Results for crystals of space group Pmc2_1: Young's modulus, bulk modulus, minimum optical phonon frequency and maximum zone-centre phonon frequency without LO shift

Here are the Young's modulus, bulk modulus, minimum optical phonon frequency and maximum zone-centre phonon frequency without LO shift of 9 crystals of space group Pmc2_1. None of these values is taken from experiment: each comes from my own MACE-MPA-0 calculation in MACE.

| crystal | Young's modulus (GPa) | bulk modulus (GPa) | min. optical phonon at Γ (cm⁻¹) | max. phonon at Γ, no LO shift (cm⁻¹) |
|---|---|---|---|---|
| TaNbAg2S6 | 30 | 22.4 | 17 | 423.09 |
| Li2TaNbS6 | 41 | 29.8 | 36 | 421.37 |
| ZrVSi2 | 207 | 132.4 | 108 | 434.04 |
| ZrHfSi2 | 255 | 154.6 | 93 | 354.58 |
| Ru2AsP | 151 | 164.1 | 88 | 419.14 |
| PdPtSi2 | 167 | 166.2 | 46 | 347.87 |
| NiIrSi2 | 199 | 178.1 | 89 | 403.29 |
| PtIrSiGe | 193 | 195.2 | 46 | 368.89 |
| FeMoB2 | 337 | 251.7 | 111 | 721.07 |

In most cases, the crystal with the higher Young's modulus also has the higher minimum optical phonon frequency. I note an exception in PtIrSiGe and Ru2AsP: PtIrSiGe has the higher Young's modulus (193 GPa, against 151 GPa for Ru2AsP), while its minimum optical phonon frequency of 46 cm⁻¹ is lower than the 88 cm⁻¹ of Ru2AsP. The Young's modulus ranges from 30 GPa for TaNbAg2S6 up to 337 GPa for FeMoB2. These results say nothing about whether each crystal can be made. A few exist only on paper.